## Computed electron affinity and band gap for films with (100) faces

The electron affinity and band gap reported here for 9 films with (100) faces are calculated values. They were obtained with GPAW 26.7.0, using HSE06@PBE. The structures used here were obtained from a previous relaxation with LDA.

```
crystal        crystal structure    film  electron affinity (eV)  band gap (eV)
SiO2(100)               P4_12_12   4.9 Å                     2.2            7.7
Al2O3(100)                  C2/m  17.0 Å                     1.8            6.3
HfO2(100)               P4_2/nmc  14.1 Å                     1.5            5.4
SiGeN2O(100)                P2_1  19.1 Å                     3.0            4.8
Cd2SeS(100)               Pmn2_1   6.3 Å                     3.7            2.8
Ag2Se(100)                  Cmcm   4.5 Å                     3.5            2.7
ZnGeN2(100)               Pna2_1   8.1 Å                     4.0            2.3
Ga3AsP2(100)               I-4m2   7.7 Å                     3.8            1.7
Ga2InAs3(100)               Imm2   6.1 Å                     4.5            0.8
```

In general, a larger band gap is accompanied by a smaller electron affinity. Counter to this tendency, the electron affinity of SiO2(100) (2.2 eV) is larger than that of HfO2(100) (1.5 eV), even though the band gap of SiO2(100) is larger (7.7 eV vs 5.4 eV). The 4 crystals that contain oxygen have a mean band gap of 6.0 eV, whereas the mean for the remaining crystals is 2.1 eV. The largest band gap in the table is found for SiO2(100), at 7.7 eV, and the smallest for Ga2InAs3(100), at 0.8 eV.